Crystals that contain potassium: band gaps

The numbers below are calculated, not measured: band gaps for 10 crystals that contain potassium, obtained with r2SCAN in GPAW. The mean atomic mass is listed for reference. It is fixed by the composition, not computed.

```
crystal       structure  mean atomic mass (u)  band gap (eV)
K2HBrO           P2_1/m                    35          4.300
K2S        antifluorite                    37          2.785
KLaTi2O6          I-42m                    37          2.356
KCuP           P6_3/mmc                    45          0.000
KCaZrTaO6         F-43m                    45          3.264
K2TaNbO6           Pmm2                    45          2.261
KRu2BiO6           Imm2                    55          0.000
KRu2BiO6         P4/mmm                    55          0.000
K2TaBiO6           Amm2                    56          0.000
KSn2I5           I4/mcm                   114          1.683
```

There is a general tendency for the mean atomic mass to be lower when the band gap is larger, but it is a tendency, not a strict rule. For KSn2I5 and KCuP, the band gap is 1.683 eV and 0.000 eV, and the mean atomic mass is 114 u and 45 u. Here the crystal with the larger band gap has the higher mean atomic mass, against the tendency. Among the 3 crystals that contain bismuth, the mean band gap is 0.000 eV. The remaining crystals give 2.378 eV.